### Computed density of states near the Fermi level, density and mean nearest-neighbour distance in crystals of space group P4/mmm

For 9 crystals of space group P4/mmm, we collect here the density of states near the Fermi level, density and mean nearest-neighbour distance as obtained from PBE calculations carried out in VASP. Note that the mean atomic mass is determined by the composition, not by the calculations.

| crystal | DOS within 0.2 eV of the Fermi level (states/eV per atom) | density (g/cm³) | mean atomic mass (u) | mean nearest-neighbour distance (Å) |
|---|---|---|---|---|
| LaTiSO2 | 0.394 | 5.4 | 50.17 | 2.245 |
| CaRu2PbO6 | 0.444 | 7.3 | 54.54 | 2.130 |
| Zn5Ni4Ag | 0.349 | 8.6 | 66.95 | 2.544 |
| VNiIr2Si4 | 0.412 | 9.9 | 75.80 | 2.522 |
| AlTlSeS | 0.431 | 6.1 | 85.60 | 2.797 |
| MgIn3 | 0.468 | 6.0 | 92.19 | 3.229 |
| GaTlSeS | 0.438 | 6.8 | 96.28 | 2.812 |
| Zr4CuHg | 0.854 | 8.3 | 104.84 | 3.001 |
| InTlSeS | 0.504 | 7.0 | 107.56 | 2.925 |

Crystals with a higher mean atomic mass tend to have a higher density of states near the Fermi level as well. Not every pair follows this pattern. Although VNiIr2Si4 has a higher mean atomic mass than CaRu2PbO6, 75.80 u versus 54.54 u, its density of states near the Fermi level of 0.412 states/eV per atom is lower than that of CaRu2PbO6, which is 0.444 states/eV per atom. Of all entries, Zr4CuHg shows the highest density of states near the Fermi level and Zn5Ni4Ag the lowest.